Density and volume per atom of crystals of space group P-43m

The table contains 19 crystals of space group P-43m together with their density and volume per atom, which were calculated with PBE in VASP.

```json
[
  {"crystal": "Ta4O", "density (g/cm³)": 14.48, "volume per atom (Å³)": 17.0},
  {"crystal": "WC4", "density (g/cm³)": 8.62, "volume per atom (Å³)": 8.9},
  {"crystal": "Zn4O", "density (g/cm³)": 6.26, "volume per atom (Å³)": 14.7},
  {"crystal": "Zn4Se", "density (g/cm³)": 5.67, "volume per atom (Å³)": 19.9},
  {"crystal": "Nb3N4", "density (g/cm³)": 5.32, "volume per atom (Å³)": 14.9},
  {"crystal": "Zn4S", "density (g/cm³)": 5.26, "volume per atom (Å³)": 18.6},
  {"crystal": "Ga4SbAs3", "density (g/cm³)": 5.12, "volume per atom (Å³)": 25.3},
  {"crystal": "WSe4", "density (g/cm³)": 5.12, "volume per atom (Å³)": 32.4},
  {"crystal": "Zn4SO3", "density (g/cm³)": 5.04, "volume per atom (Å³)": 14.1},
  {"crystal": "Zn3CuS4", "density (g/cm³)": 4.11, "volume per atom (Å³)": 19.6},
  {"crystal": "Mg3BeTe4", "density (g/cm³)": 3.93, "volume per atom (Å³)": 31.3},
  {"crystal": "YAl3N4", "density (g/cm³)": 3.79, "volume per atom (Å³)": 12.4},
  {"crystal": "Si4N3", "density (g/cm³)": 3.55, "volume per atom (Å³)": 10.3},
  {"crystal": "Si3N4", "density (g/cm³)": 3.31, "volume per atom (Å³)": 10.1},
  {"crystal": "Rb5AlO4", "density (g/cm³)": 2.58, "volume per atom (Å³)": 33.4},
  {"crystal": "Si7B", "density (g/cm³)": 2.36, "volume per atom (Å³)": 18.2},
  {"crystal": "Be4S", "density (g/cm³)": 1.96, "volume per atom (Å³)": 11.6},
  {"crystal": "AlH5", "density (g/cm³)": 1.30, "volume per atom (Å³)": 6.8},
  {"crystal": "Be7S", "density (g/cm³)": 1.27, "volume per atom (Å³)": 15.6}
]
```

The largest volume per atom in the table was found for Rb5AlO4, at 33.4 Å³, while the smallest volume per atom was that of AlH5, at 6.8 Å³. Within this set of crystals, density and volume per atom showed no clear connection. Each density followed from the mean atomic mass divided by the volume per atom. Since the masses were in u and the volumes in Å³, the values were multiplied by 1.6605 to get g/cm³. With a density of 5.12 g/cm³, Ga4SbAs3 was almost level with Zn4SO3, which had 5.04 g/cm³. The volume per atom of the two, however, was 25.3 Å³ and 14.1 Å³, a clear difference. Going down the group in the series Zn4O 14.7 Å³, Zn4S 18.6 Å³, Zn4Se 19.9 Å³, the volume per atom rose each time. For the 4 crystals that contain nitrogen, the mean volume per atom came to 11.9 Å³, compared with 19.2 Å³ for all the others.